# Minimum direct gap and density of crystals of space group P4/mmm

We collect here the minimum direct gap and density of 14 crystals of space group P4/mmm. Each value was computed with r2SCAN using GPAW.

<table>
<tr><th>crystal</th><th>minimum direct gap (eV)</th><th>density (g/cm³)</th></tr>
<tr><td>HfSnPb2O6</td><td>3.0</td><td>9.7</td></tr>
<tr><td>Pb2SeS</td><td>0.5</td><td>7.8</td></tr>
<tr><td>BaZr2PbO6</td><td>4.0</td><td>7.1</td></tr>
<tr><td>K2TaNbO6</td><td>2.4</td><td>5.9</td></tr>
<tr><td>BaTiSO2</td><td>1.2</td><td>5.1</td></tr>
<tr><td>ScTlF4</td><td>4.9</td><td>5.1</td></tr>
<tr><td>KZn4As3</td><td>0.4</td><td>5.0</td></tr>
<tr><td>YSc5N6</td><td>0.3</td><td>4.6</td></tr>
<tr><td>Mg5ZnO6</td><td>4.6</td><td>4.2</td></tr>
<tr><td>RbGeIBr2</td><td>0.4</td><td>4.2</td></tr>
<tr><td>Ca6SiSnO2</td><td>0.2</td><td>3.2</td></tr>
<tr><td>CaF2</td><td>6.4</td><td>3.2</td></tr>
<tr><td>Na4SeS</td><td>2.8</td><td>2.3</td></tr>
<tr><td>NaN3</td><td>3.1</td><td>2.0</td></tr>
</table>

The minimum direct gap and the density do not appear to be related in any clear way in these data. The 3 crystals that contain lead have a mean density of 8.2 g/cm³. The remaining crystals average 4.1 g/cm³. The density ranges from 2.0 g/cm³ for NaN3 to 9.7 g/cm³ for HfSnPb2O6.